## Antimony-doped crystals, calculated maximum atomic spin moment and gap between filled and empty levels

The table below lists the maximum atomic spin moment and gap between filled and empty levels of 13 antimony-doped crystals, calculated with HSE06@PBE in GPAW. The geometries used here come from an earlier relaxation with PBE.

| crystal | crystal structure | defect | max. spin moment of an atom (μB) | gap between filled and empty levels (eV) |
|---|---|---|---|---|
| Cd2SeS | P3m1 | Sb-doped, cell of 36 atoms | 0.188 | 0.599 |
| K2Te | Immm | Sb-doped, +1% biaxial strain in the (110) plane, cell of 24 atoms | 0.251 | 0.847 |
| ZrHfO4 | P-4m2 | Sb-doped, cell of 24 atoms | 0.219 | 0.972 |
| ZrO2 | P4_2/nmc | Sb-doped, cell of 24 atoms | 0.213 | 0.977 |
| Si3Ge3N8 | P31c | Sb-doped, cell of 28 atoms | 0.172 | 1.057 |
| LiSi2N3 | Cmc2_1 | Sb-doped, cell of 36 atoms | 0.151 | 1.345 |
| Si2N2O | Cmc2_1 | Sb-doped, cell of 30 atoms | 0.191 | 1.478 |
| HfSiO4 | I4_1/amd | Sb-doped, cell of 48 atoms | 0.182 | 1.501 |
| WSiO4 | I-4m2 | Sb-doped, cell of 24 atoms | 0.591 | 1.513 |
| GeO2 | C2 | Sb-doped, cell of 24 atoms | 0.186 | 1.565 |
| SnSiO4 | C222_1 | Sb-doped, cell of 24 atoms | 0.181 | 1.658 |
| SiO2 | P4_12_12 | Sb-doped, cell of 24 atoms | 0.186 | 1.863 |
| CaMgF4 | Cmmm | Sb-doped, cell of 24 atoms | 0.340 | 2.062 |

Of all entries, Sb-doped CaMgF4 has the largest gap between filled and empty levels (2.062 eV), while Sb-doped Cd2SeS has the smallest (0.599 eV). For these crystals, knowing the maximum atomic spin moment tells you little about the gap between filled and empty levels. Compare Sb-doped Cd2SeS (maximum atomic spin moment 0.188 μB, gap between filled and empty levels 0.599 eV) with Sb-doped GeO2 (maximum atomic spin moment 0.186 μB, gap between filled and empty levels 1.565 eV): close in the first, clearly apart in the second.